## Calculated change in volume per atom, distance to the site's neighbours and maximum gap near the Fermi level of lutetium-doped crystals

The following table holds calculated change in volume per atom, distance to the site's neighbours and maximum gap near the Fermi level for 6 lutetium-doped crystals. The calculations used r2SCAN and were run in the unnamed code.

| crystal | crystal structure | defect | change in volume (%) | mean distance to neighbours (Å) | max. gap near the Fermi level (eV) |
|---|---|---|---|---|---|
| LaAlO3 | R-3c | Lu-doped, cell of 40 atoms | -0.810 | 2.64 | 4.7 |
| Cu2ZnSnS4 | I-4 | Lu-doped, cell of 32 atoms | 0.633 | 2.53 | 0.6 |
| InP | zinc blende | Lu-doped, cell of 32 atoms | 0.870 | 2.64 | 1.2 |
| CaCdC2O6 | R-3 | Lu-doped, cell of 40 atoms | 1.155 | 2.23 | 3.8 |
| CdS | wurtzite | Lu-doped, cell of 36 atoms | 1.662 | 2.56 | 1.7 |
| TiO2 | P4_2/mnm | Lu-doped, cell of 24 atoms | 4.990 | 2.16 | 2.4 |

No crystal here exceeds Lu-doped LaAlO3 in maximum gap near the Fermi level, and none falls below Lu-doped Cu2ZnSnS4. Between maximum gap near the Fermi level and distance to the site's neighbours, the values in the table reveal no clear connection. Among the crystals, 3 contain oxygen. Their maximum gaps near the Fermi level average 3.6 eV, those of the others 1.2 eV.